**Calculated elastic constant C44, transverse speed of sound and net spin moment per atom of crystals that contain chromium**

Here we consider 6 crystals that contain chromium and report their elastic constant C44, transverse speed of sound and net spin moment per atom, which were calculated at the r2SCAN level with the unnamed plane-wave code.

```
crystal    structure  C44 (GPa)  transverse speed of sound (km/s)  net moment per atom (μB)
CrReO4         P-43m         18                              1.58                      0.83
CsCrS2          R-3m         33                              2.85                      0.75
KCrS2           R-3m         37                              3.53                      0.75
CrPd4           I4/m         65                              2.06                      0.71
CrPt4           I4/m         80                              1.96                      0.57
Rb3Cr2Cl9   P6_3/mmc          5                              1.59                      0.43
```

The largest net spin moment per atom in the table belongs to CrReO4 (0.83 μB), and the smallest to Rb3Cr2Cl9 (0.43 μB). Within this table, the transverse speed of sound and the net spin moment per atom show no clear relation to each other. A similar transverse speed of sound does not guarantee a similar net spin moment per atom. For CrReO4 and Rb3Cr2Cl9, the transverse speeds of sound are 1.58 km/s and 1.59 km/s, while the net spin moments per atom are 0.83 μB and 0.43 μB.